For 17 films with (110) faces, the surface energy and work function were calculated with PBE using VASP. The results are collected in the following table.

```
crystal       crystal structure    film  surface energy (J/m²)  work function (eV)
SrHg(110)             CsCl type  11.4 Å                   0.49               2.847
TaCoSb(110)        half-Heusler  10.5 Å                   0.98               4.356
Ag(110)                     fcc  17.6 Å                   0.84               4.183
LiPb(110)             CsCl type  12.4 Å                   0.43               3.691
LiCdAg2(110)            Heusler  11.7 Å                   0.65               3.994
CaGa2C2(110)               P2/m   7.7 Å                   0.28               3.676
CsRb(110)             CsCl type  20.3 Å                   0.07               2.156
Fe3Ni2(110)              I4/mmm   7.1 Å                   2.35               4.487
ScHfCo2(110)            Heusler   4.4 Å                   1.61               3.671
InTl(110)                  Imma  11.3 Å                   0.26               3.566
In(110)                  I4/mmm   4.9 Å                   0.41               4.032
Cu(110)                     fcc   9.0 Å                   1.52               4.348
TiTaRu2(110)             P4/mmm   4.4 Å                   2.17               4.296
Ni2Si(110)         antifluorite  16.9 Å                   1.53               4.826
RuGe(110)             CsCl type   4.3 Å                   1.39               4.604
VCoSi(110)         half-Heusler   3.8 Å                   2.53               4.360
Mo5As4(110)                I4/m  13.7 Å                   0.95               4.128
```

In general, the surface energy is higher where the work function is larger, with some exceptions. One departure from the trend concerns Ag(110) and ScHfCo2(110). With a work function of 4.183 eV, Ag(110) lies above ScHfCo2(110) at 3.671 eV, but its surface energy, 0.84 J/m², is lower than that of ScHfCo2(110), 1.61 J/m². The comparison of RuGe(110) with TiTaRu2(110) gives a further counterexample. Here RuGe(110) has the larger work function (4.604 eV versus 4.296 eV), and its surface energy, at 1.39 J/m², is nevertheless lower than the value of 2.17 J/m² for TiTaRu2(110). With a work function of 4.356 eV, TaCoSb(110) is close to TiTaRu2(110) (4.296 eV). Their surface energies, however, are clearly different: 0.98 J/m² for TaCoSb(110) and 2.17 J/m² for TiTaRu2(110).